## Zirconium vacancies compared by defect formation energy and outward shift of the neighbours

Below are the defect formation energy and outward shift of the neighbours of 13 zirconium vacancies. Each value comes from a PBEsol calculation carried out in Quantum ESPRESSO 7.5.

| crystal | crystal structure | defect | defect formation energy (eV) | mean outward shift of neighbours (Å) |
|---|---|---|---|---|
| ZrHfO4 | Pmn2_1 | Zr vacancy, cell of 23 atoms | 17.28 | 0.195 |
| BaZrO3 | cubic perovskite | Zr vacancy, cell of 34 atoms | 16.98 | 0.120 |
| Zr3HfO8 | I-42m | Zr vacancy (site 1 of 2), cell of 23 atoms | 16.93 | 0.223 |
| ZrO2 | P2_1/c | Zr vacancy, cell of 23 atoms | 16.70 | 0.217 |
| ZrHf2CN2 | Imm2 | Zr vacancy, cell of 29 atoms | 4.58 | 0.090 |
| ZrZnNi4 | F-43m | Zr vacancy, cell of 23 atoms | 4.18 | -0.065 |
| Zr3Ti2Si3 | P6_3/mcm | Zr vacancy, cell of 31 atoms | 4.13 | -0.010 |
| Zr6CN5 | P2/m | Zr vacancy (site 1 of 4), cell of 23 atoms | 3.76 | 0.102 |
| ZrRuP | P-62m | Zr vacancy, cell of 26 atoms | 3.38 | -0.024 |
| ZrTiN2 | R-3m | Zr vacancy, cell of 27 atoms | 2.93 | 0.037 |
| Zr3Au | Pm-3n | Zr vacancy, cell of 31 atoms | 2.41 | -0.042 |
| ZrHf9 | P-6m2 | Zr vacancy, cell of 39 atoms | 2.15 | -0.031 |
| Zr3Sn | Pm-3n | Zr vacancy, cell of 31 atoms | 1.79 | -0.012 |

Crystals with a larger outward shift of the neighbours tend to have a higher defect formation energy as well. Not every pair fits, however. Compared with the Zr vacancy in ZrZnNi4, the Zr vacancy in ZrTiN2 has the larger outward shift of the neighbours, 0.037 Å against -0.065 Å, and still its defect formation energy of 2.93 eV is lower than the 4.18 eV of the Zr vacancy in ZrZnNi4.

Averaged over the 4 crystals that contain oxygen, the defect formation energy comes to 16.97 eV. For the remaining crystals the mean is 3.26 eV. The highest defect formation energy belongs to the Zr vacancy in ZrHfO4 (17.28 eV) and the lowest to the Zr vacancy in Zr3Sn (1.79 eV).

All defects considered here are neutral, with energies given for atoms exchanged with the pure elements.